# Table of Young's modulus, elastic constant C12 and transverse speed of sound for crystals that contain magnesium

The table lists Young's modulus, elastic constant C12 and transverse speed of sound for 14 crystals that contain magnesium. All values were calculated with PET-OMAD-S+D3(BJ) in UPET 0.3.1.

```json
[
  {"crystal": "Mg4SiSn3N8 (P3m1)", "Young's modulus (GPa)": 139, "C12 (GPa)": 111.4, "transverse speed of sound (km/s)": 3.3},
  {"crystal": "Mg4Si3SnN8 (P3m1)", "Young's modulus (GPa)": 199, "C12 (GPa)": 109.5, "transverse speed of sound (km/s)": 4.5},
  {"crystal": "MgSnN2 (I-42d)", "Young's modulus (GPa)": 154, "C12 (GPa)": 107.2, "transverse speed of sound (km/s)": 3.4},
  {"crystal": "MgGeN2 (I-42d)", "Young's modulus (GPa)": 197, "C12 (GPa)": 102.0, "transverse speed of sound (km/s)": 4.1},
  {"crystal": "MgSnN2 (R3m)", "Young's modulus (GPa)": 147, "C12 (GPa)": 92.9, "transverse speed of sound (km/s)": 3.3},
  {"crystal": "Mg2AlAgS4 (I-42m)", "Young's modulus (GPa)": 52, "C12 (GPa)": 61.1, "transverse speed of sound (km/s)": 2.5},
  {"crystal": "MgCdHgS3 (P3m1)", "Young's modulus (GPa)": 40, "C12 (GPa)": 54.0, "transverse speed of sound (km/s)": 1.7},
  {"crystal": "MgZnHgS3 (P3m1)", "Young's modulus (GPa)": 52, "C12 (GPa)": 53.2, "transverse speed of sound (km/s)": 2.0},
  {"crystal": "Mg2SiSe4 (spinel)", "Young's modulus (GPa)": 91, "C12 (GPa)": 45.8, "transverse speed of sound (km/s)": 2.8},
  {"crystal": "Mg6TeSe3S2 (P3m1)", "Young's modulus (GPa)": 34, "C12 (GPa)": 44.2, "transverse speed of sound (km/s)": 2.0},
  {"crystal": "Mg3TeSe2 (P6_3mc)", "Young's modulus (GPa)": 32, "C12 (GPa)": 40.8, "transverse speed of sound (km/s)": 1.8},
  {"crystal": "Mg4CdS5 (I-4m2)", "Young's modulus (GPa)": 44, "C12 (GPa)": 39.9, "transverse speed of sound (km/s)": 2.4},
  {"crystal": "MgZn2SeS2 (I-4m2)", "Young's modulus (GPa)": 66, "C12 (GPa)": 36.4, "transverse speed of sound (km/s)": 2.5},
  {"crystal": "Mg5TeSe4 (I4/m)", "Young's modulus (GPa)": 107, "C12 (GPa)": 35.9, "transverse speed of sound (km/s)": 3.1}
]
```

A higher transverse speed of sound mostly goes with a higher Young's modulus in this table. Compare Mg4CdS5 with MgZnHgS3. Mg4CdS5 has the higher transverse speed of sound (2.4 km/s against 2.0 km/s), but its Young's modulus is lower (44 GPa against 52 GPa). For Young's modulus, the top value is 199 GPa, for Mg4Si3SnN8. The bottom value is 32 GPa, for Mg3TeSe2. Some of these crystals exist only on paper. Calculations of this kind cannot tell which ones can be made.